**Minimum direct gaps of crystals that contain gallium**

The table below lists minimum direct gaps for 10 crystals that contain gallium, calculated with rev-vdW-DF2 in Quantum ESPRESSO. Mean atomic mass is fixed by composition and is listed for reference, not as a result.

| crystal | minimum direct gap (eV) | mean atomic mass (u) |
|---|---|---|
| Ga3In5Se8 (P3m1) | 0.2 | 88 |
| Ga4TeSe2S (P3m1) | 0.2 | 75 |
| GaAs (wurtzite) | 0.2 | 72 |
| GaIn5Se4S2 (Cm) | 0.3 | 85 |
| GaTe (C2/m) | 0.6 | 99 |
| Ga2PF (R3m) | 0.8 | 47 |
| GaBN2 (P3m1) | 0.9 | 27 |
| GaB3P2N2 (R3m) | 1.1 | 24 |
| GaS (R3m) | 1.4 | 51 |
| GaH2N (P3m1) | 3.2 | 21 |

Sorting by minimum direct gap roughly reverses the order by mean atomic mass, with a larger minimum direct gap usually meaning a lower mean atomic mass. The tendency breaks for GaTe and Ga4TeSe2S. Although the minimum direct gap of GaTe (0.6 eV) is larger than that of Ga4TeSe2S (0.2 eV), the mean atomic mass of GaTe (99 u) is higher than that of Ga4TeSe2S (75 u). Another case of this kind concerns GaIn5Se4S2 and GaAs. Of the two, GaIn5Se4S2 has the larger minimum direct gap, 0.3 eV as opposed to 0.2 eV, whereas its mean atomic mass is higher: 85 u against 72 u for GaAs. Splitting the table, the 3 crystals that contain nitrogen average 1.7 eV in minimum direct gap, against 0.5 eV for all others.